Films with (010) faces that contain nitrogen: calculated band gap and electron affinity

For 12 films with (010) faces that contain nitrogen, the band gap and electron affinity were calculated with PBEsol, using SIESTA 5.4.2. The results are given in the following table. Before these calculations, the structures were relaxed with PBE.

```
crystal	crystal structure	film	band gap (eV)	electron affinity (eV)
ScInN2(010)	C2/m	6.5 Å	0.380	3.820
Lu2YN3(010)	Immm	4.8 Å	0.388	2.310
YSc2N3(010)	Immm	4.7 Å	0.431	2.498
Sc2AlInN4(010)	C2/m	7.9 Å	0.628	3.277
Ge2SiN4(010)	P2_1/m	7.6 Å	0.814	4.966
Si2GeN4(010)	P2_1/m	7.5 Å	0.863	4.892
YSc2AlN4(010)	C2/m	6.4 Å	1.081	1.865
YInB2N4(010)	Cm	7.2 Å	1.128	3.085
AlBN2(010)	Cm	4.1 Å	1.175	3.702
Sc2GaN3(010)	Immm	4.5 Å	1.275	2.688
YScInN3(010)	Imm2	4.7 Å	1.430	2.309
Si2N2O(010)	Cmc2_1	8.3 Å	2.897	3.670
```

For these crystals, the band gap was not a useful guide to the electron affinity, as the two showed no clear relation. The 3 crystals that contain silicon had a mean band gap of 1.525 eV, against 0.880 eV for the others. The band gap was largest for Si2N2O(010), at 2.897 eV, and smallest for ScInN2(010), at 0.380 eV.